Films that contain cobalt and their computed density of states near the Fermi level and maximum atomic spin moment

Here we have 13 films that contain cobalt. Their density of states near the Fermi level and maximum atomic spin moment were computed with PBE, using GPAW 26.7.0.

```
crystal	crystal structure	film	DOS within 0.2 eV of the Fermi level (states/eV per atom)	max. spin moment of an atom (μB)
CaCo2As2(101)	I4/mmm	7.5 Å	0.62	0.0
MnCoP(010)	Pnma	5.2 Å	0.65	3.1
Fe2Co(001)	–	12 Å, Fe at the surface	0.78	2.7
ZnCo(10-10)	NiAs type	6.8 Å	0.89	1.5
Co2Si(010)	Pnma	7.4 Å	0.93	1.2
Co3W(0001)	P6_3/mmc	6.1 Å	0.99	0.8
Fe4CoNi2(0001)	R-3m	17.2 Å	1.03	3.0
Fe3Co2Ni(010)	Cmmm	5.8 Å	1.07	2.9
Co2PdPt(110)	Pmmm	6.5 Å	1.13	2.0
Co2NiIr(100)	P2_1/m	5.1 Å	1.23	2.0
CoRh(11-20)	WC type	4.0 Å	1.35	2.0
CoIr(11-20)	R-3m	4.0 Å	1.57	1.8
Co2Ag(0001)	–	7 Å, Co at the surface	1.94	1.9
```

Of all entries, MnCoP(010) has the largest maximum atomic spin moment, at 3.1 μB, and CaCo2As2(101) the smallest, at 0.0 μB. In this table, the maximum atomic spin moment and the density of states near the Fermi level show no clear relation to each other.